# Density of states near the Fermi level and Fermi velocity of crystals of space group R-3m

Calculations with rev-vdW-DF2, run in VASP, supplied the density of states near the Fermi level and Fermi velocity of the 10 crystals of space group R-3m collected in the table below. These calculations started from structures already relaxed with PBEsol. The mean atomic mass does not come from the calculations at all but simply from the composition in the formula.

| crystal | DOS within 0.2 eV of the Fermi level (states/eV per atom) | mean Fermi velocity (×10⁵ m/s) | mean atomic mass (u) |
|---|---|---|---|
| Sc | 1.851 | 2.057 | 45 |
| Y | 1.527 | 2.724 | 89 |
| Lu | 1.400 | 2.808 | 175 |
| CoCu | 1.004 | 3.350 | 61 |
| AlCo | 0.909 | 3.499 | 43 |
| Li | 0.498 | 7.674 | 7 |
| ZnCu | 0.268 | 11.767 | 64 |
| SrZrBi2 | 0.262 | 5.614 | 149 |
| SrZrSb2 | 0.241 | 5.995 | 106 |
| SrZrAs2 | 0.171 | 5.876 | 82 |

In most cases, the crystals with the higher density of states near the Fermi level turn out to be the ones with the lower Fermi velocity. ZnCu and SrZrAs2 go against the tendency: ZnCu has the higher density of states near the Fermi level of the two (0.268 states/eV per atom against 0.171 states/eV per atom), while its Fermi velocity is higher (11.767 ×10⁵ m/s against 5.876 ×10⁵ m/s).